The table below lists the work function, density of states near the Fermi level and surface energy of 16 films with (010) faces, all calculated with PBEsol in the unnamed plane-wave code.

```
crystal,crystal structure,film,work function (eV),DOS within 0.2 eV of the Fermi level (states/eV per atom),surface energy (J/m²)
Ta2NbTe6(010),C2/m,3.6 Å,4.81,0.833,0.628
BaN2(010),C2/c,8.7 Å,1.83,0.531,0.654
Sr3Fe2O5(010),Immm,7.6 Å,2.38,0.441,0.987
MgAl5(010),C2/m,7.3 Å,3.93,0.481,1.038
NiPtSiGe(010),P2_1/m,3.5 Å,4.52,0.400,1.314
Al5FeCu4(010),C2/m,6.0 Å,4.68,0.535,1.649
WP2(010),Cmc2_1,16.7 Å,4.97,0.323,1.718
NiPdSi(010),Amm2,5.6 Å,4.88,0.407,1.765
Rh2Sn(010),Pnma,8.4 Å,4.65,0.891,1.820
ScMnNi2P2(010),Pmc2_1,13.7 Å,3.15,0.691,1.925
ZrTiSi2(010),Pmn2_1,6.7 Å,2.74,0.557,2.642
ThReB4(010),Cmmm,4.8 Å,3.30,0.783,2.688
TiW(010),Cmmm,6.8 Å,4.78,1.540,2.708
ZrHfCo4Si4(010),C2/m,5.5 Å,4.60,1.015,2.867
NbW(010),Cmmm,9.0 Å,4.70,0.840,2.918
RhIr3(010),C2/m,8.1 Å,4.97,1.284,3.250
```

Comparing the columns, crystals with a higher density of states near the Fermi level mostly have a higher surface energy as well. A departure from this is found for Ta2NbTe6(010) and NiPdSi(010). Although the density of states near the Fermi level of Ta2NbTe6(010) is higher (0.833 states/eV per atom versus 0.407 states/eV per atom), its surface energy is lower (0.628 J/m² versus 1.765 J/m²). BaN2(010) and WP2(010) also go against the tendency. The density of states near the Fermi level of BaN2(010) is higher (0.531 states/eV per atom versus 0.323 states/eV per atom), and still the surface energy of BaN2(010), at 0.654 J/m², is lower than that of WP2(010), at 1.718 J/m².